**Calculated change in volume per atom, distance to the site's neighbours and substitution energy of point defects in crystals that contain molybdenum**

The change in volume per atom, distance to the site's neighbours and substitution energy of 9 point defects in crystals that contain molybdenum were calculated with HSE06. The program was the unnamed code. The results are in the table.

| crystal | crystal structure | defect | change in volume (%) | mean distance to neighbours (Å) | substitution energy (eV) |
|---|---|---|---|---|---|
| Mo5Si3 | I4/mcm | C-doped, cell of 32 atoms | -1.7 | 2.469 | 3.2 |
| PtMo3 | Pm-3n | Ni-doped, cell of 32 atoms | -0.8 | 2.705 | 0.7 |
| Mo3Ge | Pm-3n | W-doped, cell of 32 atoms | 0.1 | 2.855 | 0.4 |
| Nb3Mo13 | Pm-3m | Re-doped, cell of 32 atoms | -0.1 | 2.720 | -0.2 |
| MoP | WC type | Gd-doped, cell of 36 atoms | 2.8 | 2.594 | 1.2 |
| VMo4Si2Ge | I4/mcm | Zn-doped, cell of 32 atoms | 0.0 | 2.615 | 0.1 |
| Mo3Te4 | R-3 | V-doped, cell of 28 atoms | -0.7 | 2.725 | -0.1 |
| Ir3Mo | P6_3/mmc | Ag-doped, cell of 24 atoms | 0.8 | 2.755 | 2.5 |
| MoN | P6_3/mmc | Sr-doped, cell of 32 atoms | 3.0 | 2.361 | 2.0 |

Sr-doped MoN has the largest change in volume per atom in the table, 3.0 %. The smallest change in volume per atom belongs to C-doped Mo5Si3, with -1.7 %. Sort the crystals by substitution energy. The change in volume per atom then rises and falls without a clear trend.